Calculated minimum direct gaps of crystals that contain carbon

The table lists the minimum direct gaps of 10 crystals that contain carbon, calculated with r2SCAN in VASP 6.6.1. The crystal structures had been relaxed beforehand with r2SCAN+D3(BJ). The mean atomic mass requires no calculation, since the formula alone fixes it.

| crystal | structure | minimum direct gap (eV) | mean atomic mass (u) |
|---|---|---|---|
| H11C19 | P2_1/c | 1.5 | 8.0 |
| H9C12S2NO | P2_1/c | 2.9 | 9.9 |
| LiC2N3 | Cmcm | 4.6 | 12.2 |
| CO2 | rutile | 7.7 | 14.7 |
| H2C7S6 | P-1 | 1.2 | 18.6 |
| CSO | R3m | 5.2 | 20.0 |
| CS2 | rutile | 3.2 | 25.4 |
| AgC2N3 | Cmcm | 3.4 | 29.0 |
| SeCO | R3m | 4.5 | 35.7 |
| Te2C | rutile | 1.7 | 89.1 |

CO2 has the largest minimum direct gap in the table, at 7.7 eV, and H2C7S6 the smallest, at 1.2 eV. Knowing the minimum direct gap of a crystal in this set says little about its mean atomic mass. Of the crystals listed, 4 contain oxygen. Their minimum direct gap averages 5.1 eV, that of the others 2.6 eV.